Crystals of space group I-42d that contain tin and their calculated density, formation energy, lattice parameter a and density of states near the Fermi level

For 7 crystals of space group I-42d that contain tin, the following table gives the density, formation energy, lattice parameter a and density of states near the Fermi level as calculated with AM05 in SIESTA 5.4.2.

```
crystal	density (g/cm³)	formation energy (eV/atom)	a (Å)	DOS within 0.2 eV of the Fermi level (states/eV per atom)
GeSnP2	4.74	0.159	6.66	0.2
GeSnAs2	5.68	0.142	6.96	0.3
SiSn3	6.53	0.139	7.96	0.5
GeSn3	7.03	0.059	8.03	0.5
Sn3Bi	8.12	0.017	8.46	0.5
InSn3	7.22	0.007	8.28	0.4
Sn3Sb	7.14	0.005	8.35	0.5
```

The density and the lattice parameter a largely go together: a higher density usually comes with a larger lattice parameter a. The tendency does not hold for InSn3 and Sn3Sb. With 7.22 g/cm³ against 7.14 g/cm³, InSn3 has the higher density, yet its lattice parameter a is smaller: 8.28 Å against 8.35 Å. The lattice parameter a is largest for Sn3Bi, at 8.46 Å, and smallest for GeSnP2, at 6.66 Å. For the crystals that contain germanium, 3 in number, the mean lattice parameter a is 7.22 Å, while the remaining crystals average 8.26 Å.